For 9 crystals of space group Pmn2_1, the formation energy and lattice parameter a were computed at the r2SCAN+D3(BJ) level with GPAW 26.7.0. The results are collected in the table. The mean atomic mass is not a result of the calculations but follows directly from the formula.

```
crystal	formation energy (eV/atom)	mean atomic mass (u)	a (Å)
Bi2S2ICl	-0.75	107.4	4.09
TaIrTe4	-0.44	147.3	3.77
WTe2	-0.13	146.3	3.50
WMoTe4	-0.22	131.7	3.49
SiAs2C	0.54	47.5	3.46
WMoTe2Se2	-0.39	115.5	3.40
NbReTe2S2	-0.61	99.7	3.35
W2Se3S	-0.72	106.1	3.26
SiP2C	0.38	25.5	3.23
```

The mean atomic mass is mostly higher where the lattice parameter a is larger. This tendency is not followed by Bi2S2ICl and WTe2. Although Bi2S2ICl has the larger lattice parameter a (4.09 Å against 3.50 Å), its mean atomic mass is lower (107.4 u against 146.3 u). The mean atomic mass is 106.1 u for W2Se3S and 25.5 u for SiP2C, a clear difference, even though the lattice parameter a is almost the same (3.26 Å and 3.23 Å). The largest lattice parameter a in the table is found for Bi2S2ICl (4.09 Å), the smallest for SiP2C (3.23 Å).